## Maximum shift of a host atom and outward shift of the neighbours for a set of point defects in crystals that contain selenium

The table below lists the maximum shift of a host atom and outward shift of the neighbours of 9 point defects in crystals that contain selenium, all calculated with Stillinger-Weber in LAMMPS.

```
crystal     crystal structure                                                       defect  max. shift of a host atom (Å)  mean outward shift of neighbours (Å)
Hg4Te3Se                P-43m                          Se-on-Te antisite, cell of 32 atoms                          0.122                                 -0.12
Zn2Hg2SeS3               P3m1   Zn-on-Hg antisite (next to 1 S and 3 Se), cell of 32 atoms                          0.154                                 -0.12
CdHg2Te2Se               P3m1  Se-on-Te antisite (next to 1 Cd and 3 Hg), cell of 24 atoms                          0.121                                 -0.12
Zn5Se2S3                  R3m             S-on-Se antisite (site 1 of 2), cell of 30 atoms                          0.088                                 -0.07
Cd3SeS2                  P3m1                           S-on-Se antisite, cell of 24 atoms                          0.065                                 -0.05
WTeSe                       –                   Se-on-Te antisite, sheet, cell of 36 atoms                          0.054                                 -0.02
ZnCd3Se4                P-43m                          Cd-on-Zn antisite, cell of 32 atoms                          0.110                                  0.11
Zn2Cd2SeS3               P3m1            Cd-on-Zn antisite (next to 4 S), cell of 32 atoms                          0.152                                  0.12
Zn3Te2Se               Cmc2_1                          Te-on-Se antisite, cell of 24 atoms                          0.128                                  0.12
```

With 0.154 Å and 0.152 Å, the Zn-on-Hg antisite in Zn2Hg2SeS3 and the Cd-on-Zn antisite in Zn2Cd2SeS3 are close in maximum shift of a host atom, yet their outward shift of the neighbours is -0.12 Å and 0.12 Å respectively. Knowing the maximum shift of a host atom of a crystal in this table tells us little about its outward shift of the neighbours. Taking the 3 crystals that contain mercury as one group and the rest as another, the mean outward shift of the neighbours comes to -0.12 Å and 0.03 Å.